Runs in GPAW with r2SCAN gave the density of states near the Fermi level and formation energy of the 11 crystals of three elements listed in the table. Mean atomic mass was not a result of the runs. It was worked out from each formula.

| crystal | structure | DOS within 0.2 eV of the Fermi level (states/eV per atom) | mean atomic mass (u) | formation energy (eV/atom) |
|---|---|---|---|---|
| GeSnC | P3m1 | 0.36 | 68 | 1.5116 |
| InTl2Bi3 | P4/mmm | 0.45 | 192 | 0.0730 |
| ZrWGe2 | P-6m2 | 0.86 | 105 | 0.0045 |
| In3Sb2P | I4/mmm | 0.55 | 103 | -0.0205 |
| Ag3Au3Sn2 | R3m | 0.23 | 144 | -0.0244 |
| MgGeAs2 | R-3m | 0.50 | 62 | -0.1126 |
| In4Au3Sn2 | P3m1 | 0.33 | 143 | -0.2383 |
| YGa3Te4 | I422 | 0.33 | 101 | -0.5076 |
| Al3Pd4Pb | R3 | 0.20 | 89 | -0.6499 |
| SnAsO4 | I-4m2 | 0.13 | 43 | -1.2961 |
| Zr5C2N3 | C2/m | 0.27 | 52 | -1.6557 |

- A higher formation energy tended to go with a higher density of states near the Fermi level in this table.
- One case ran the other way: GeSnC, with the higher formation energy (1.5116 eV/atom against -0.0205 eV/atom for In3Sb2P), had a density of states near the Fermi level of 0.36 states/eV per atom, lower than the 0.55 states/eV per atom of In3Sb2P.
- Averaged over the 3 crystals that contain germanium, the density of states near the Fermi level was 0.57 states/eV per atom, against 0.31 states/eV per atom for the rest.